**Crystals of space group Imm2: density and Young's modulus**

The table holds calculated density and Young's modulus of 9 crystals of space group Imm2. Method: PET-OMat-S. Program: UPET. No calculation is needed for the mean atomic mass. The formula gives it.

```json
[
  {"crystal": "Ga2In3As3P2", "density (g/cm³)": 4.9, "mean atomic mass (u)": 77.1, "Young's modulus (GPa)": 80.2},
  {"crystal": "TiTa2NbO8", "density (g/cm³)": 7.4, "mean atomic mass (u)": 52.6, "Young's modulus (GPa)": 243.3},
  {"crystal": "SrEuSi3Ge", "density (g/cm³)": 4.8, "mean atomic mass (u)": 66.1, "Young's modulus (GPa)": 79.2},
  {"crystal": "MgZn4Te4Se", "density (g/cm³)": 5.0, "mean atomic mass (u)": 87.5, "Young's modulus (GPa)": 51.0},
  {"crystal": "FeCoNiPt", "density (g/cm³)": 12.4, "mean atomic mass (u)": 92.1, "Young's modulus (GPa)": 183.1},
  {"crystal": "RhRu3", "density (g/cm³)": 12.2, "mean atomic mass (u)": 101.5, "Young's modulus (GPa)": 400.5},
  {"crystal": "Ta4Nb4PC7", "density (g/cm³)": 10.2, "mean atomic mass (u)": 75.7, "Young's modulus (GPa)": 247.2},
  {"crystal": "MgHg2Te2Se", "density (g/cm³)": 6.2, "mean atomic mass (u)": 126.6, "Young's modulus (GPa)": 36.0},
  {"crystal": "HfMoP2", "density (g/cm³)": 8.6, "mean atomic mass (u)": 84.1, "Young's modulus (GPa)": 222.9}
]
```

The Young's modulus is highest for RhRu3 (400.5 GPa) and lowest for MgHg2Te2Se (36.0 GPa). Sorted by Young's modulus, the crystals show a mostly rising density. A crystal with a higher Young's modulus usually has a higher density. Ga2In3As3P2 and MgHg2Te2Se break the trend. The Young's modulus is higher for Ga2In3As3P2 (80.2 GPa) than for MgHg2Te2Se (36.0 GPa). The density is lower for Ga2In3As3P2 (4.9 g/cm³) than for MgHg2Te2Se (6.2 g/cm³). TiTa2NbO8 and FeCoNiPt likewise do not follow the tendency. For TiTa2NbO8, the Young's modulus is 243.3 GPa. For FeCoNiPt, it is 183.1 GPa. The density is 7.4 g/cm³ for TiTa2NbO8 and 12.4 g/cm³ for FeCoNiPt. So TiTa2NbO8 has the higher Young's modulus, but its density is lower.